# The electron affinity, minimum direct gap and ionisation energy of films that contain indium from calculation

Every value in the table below is a calculated one: the unnamed code was used with r2SCAN+SOC to obtain the electron affinity, minimum direct gap and ionisation energy of 6 films that contain indium. The structures themselves come from an earlier relaxation with PBE, not from the method used for the properties.

| crystal | crystal structure | film | electron affinity (eV) | minimum direct gap (eV) | ionisation energy (eV) |
|---|---|---|---|---|---|
| AlInSbN(11-20) | P3m1 | 3.9 Å | 3.6 | 1.7 | 5.30 |
| AlInP2(11-20) | R3m | 4.0 Å | 3.6 | 2.5 | 5.99 |
| In2Te2S(010) | Cm | 4.3 Å | 3.7 | 2.0 | 5.61 |
| ScInN2(110) | P4/mmm | 4.6 Å | 3.7 | 0.8 | 3.93 |
| InAs(110) | zinc blende | 13.1 Å | 4.3 | 0.7 | 5.08 |
| GaInSbP(11-20) | R3m | 6.4 Å | 4.7 | 0.5 | 5.06 |

Crystals with a larger minimum direct gap tend to have a smaller electron affinity, although the trend is not strict. One exception is worth pointing out: In2Te2S(010) has a larger minimum direct gap than AlInSbN(11-20) (2.0 eV against 1.7 eV), but its electron affinity is larger, 3.7 eV compared with 3.6 eV.